# Calculated defect formation energy, maximum shift of a host atom, outward shift of the neighbours and density of states near the Fermi level for aluminium vacancies

Calculations with PBEsol in VASP gave the defect formation energy, maximum shift of a host atom, outward shift of the neighbours and density of states near the Fermi level of the 12 aluminium vacancies listed here.

```json
[
  {"crystal": "CaAlAs", "crystal structure": "P3m1", "defect": "Al vacancy, cell of 26 atoms", "defect formation energy (eV)": 0.3, "max. shift of a host atom (Å)": 0.689, "mean outward shift of neighbours (Å)": -0.202, "DOS within 0.4 eV of the Fermi level (states/eV per atom)": 0.177},
  {"crystal": "Al4Ga2PN5", "crystal structure": "P3m1", "defect": "Al vacancy (site 3 of 4), cell of 35 atoms", "defect formation energy (eV)": 6.7, "max. shift of a host atom (Å)": 0.575, "mean outward shift of neighbours (Å)": 0.359, "DOS within 0.4 eV of the Fermi level (states/eV per atom)": 0.170},
  {"crystal": "Al5Cu4Ir", "crystal structure": "P4/m", "defect": "Al vacancy (8-fold site), cell of 29 atoms", "defect formation energy (eV)": 0.8, "max. shift of a host atom (Å)": 0.221, "mean outward shift of neighbours (Å)": -0.216, "DOS within 0.4 eV of the Fermi level (states/eV per atom)": 0.272},
  {"crystal": "Al9CuAgIr", "crystal structure": "P4mm", "defect": "Al vacancy (next to 8 Al and 4 Ir), cell of 23 atoms", "defect formation energy (eV)": 0.3, "max. shift of a host atom (Å)": 0.155, "mean outward shift of neighbours (Å)": -0.094, "DOS within 0.4 eV of the Fermi level (states/eV per atom)": 0.321},
  {"crystal": "TaNbAl12Mo2", "crystal structure": "Pmmm", "defect": "Al vacancy (site 3 of 6), cell of 31 atoms", "defect formation energy (eV)": 1.3, "max. shift of a host atom (Å)": 0.150, "mean outward shift of neighbours (Å)": -0.057, "DOS within 0.4 eV of the Fermi level (states/eV per atom)": 0.303},
  {"crystal": "Ti2Al9W", "crystal structure": "P4/mmm", "defect": "Al vacancy (site 4 of 4), cell of 23 atoms", "defect formation energy (eV)": 1.5, "max. shift of a host atom (Å)": 0.108, "mean outward shift of neighbours (Å)": -0.016, "DOS within 0.4 eV of the Fermi level (states/eV per atom)": 0.593},
  {"crystal": "Al6CoNi2Ru3", "crystal structure": "P-3m1", "defect": "Al vacancy (next to 6 Al, 3 Co, 1 Ni and 4 Ru), cell of 35 atoms", "defect formation energy (eV)": 3.8, "max. shift of a host atom (Å)": 0.089, "mean outward shift of neighbours (Å)": -0.018, "DOS within 0.4 eV of the Fermi level (states/eV per atom)": 0.371},
  {"crystal": "Ti3Al8Mo", "crystal structure": "Imm2", "defect": "Al vacancy (site 6 of 8), cell of 23 atoms", "defect formation energy (eV)": 1.8, "max. shift of a host atom (Å)": 0.077, "mean outward shift of neighbours (Å)": -0.013, "DOS within 0.4 eV of the Fermi level (states/eV per atom)": 0.588},
  {"crystal": "Al2Ni", "crystal structure": "CdI2 type", "defect": "Al vacancy, cell of 26 atoms", "defect formation energy (eV)": 1.3, "max. shift of a host atom (Å)": 0.058, "mean outward shift of neighbours (Å)": 0.015, "DOS within 0.4 eV of the Fermi level (states/eV per atom)": 0.461},
  {"crystal": "AlTc2", "crystal structure": "I4/mmm", "defect": "Al vacancy, cell of 26 atoms", "defect formation energy (eV)": 3.4, "max. shift of a host atom (Å)": 0.058, "mean outward shift of neighbours (Å)": -0.012, "DOS within 0.4 eV of the Fermi level (states/eV per atom)": 0.526},
  {"crystal": "LaAl3Pd2", "crystal structure": "P6/mmm", "defect": "Al vacancy, cell of 35 atoms", "defect formation energy (eV)": 2.1, "max. shift of a host atom (Å)": 0.047, "mean outward shift of neighbours (Å)": -0.026, "DOS within 0.4 eV of the Fermi level (states/eV per atom)": 0.510},
  {"crystal": "Ti4AlGeC2", "crystal structure": "P-6m2", "defect": "Al vacancy, cell of 31 atoms", "defect formation energy (eV)": 3.1, "max. shift of a host atom (Å)": 0.024, "mean outward shift of neighbours (Å)": 0.003, "DOS within 0.4 eV of the Fermi level (states/eV per atom)": 0.515}
]
```

As a tendency, the maximum shift of a host atom was smaller for crystals with a higher density of states near the Fermi level. Against this tendency, the maximum shift of a host atom of the Al vacancy in Ti2Al9W (0.108 Å) was larger than that of the Al vacancy in LaAl3Pd2 (0.047 Å), even though its density of states near the Fermi level was higher (0.593 states/eV per atom against 0.510 states/eV per atom). The 3 crystals that contain titanium had a mean density of states near the Fermi level of 0.565 states/eV per atom, the others one of 0.346 states/eV per atom. At 0.593 states/eV per atom, the Al vacancy in Ti2Al9W showed the highest density of states near the Fermi level of the table. The Al vacancy in Al4Ga2PN5 showed the lowest density of states near the Fermi level, at 0.170 states/eV per atom.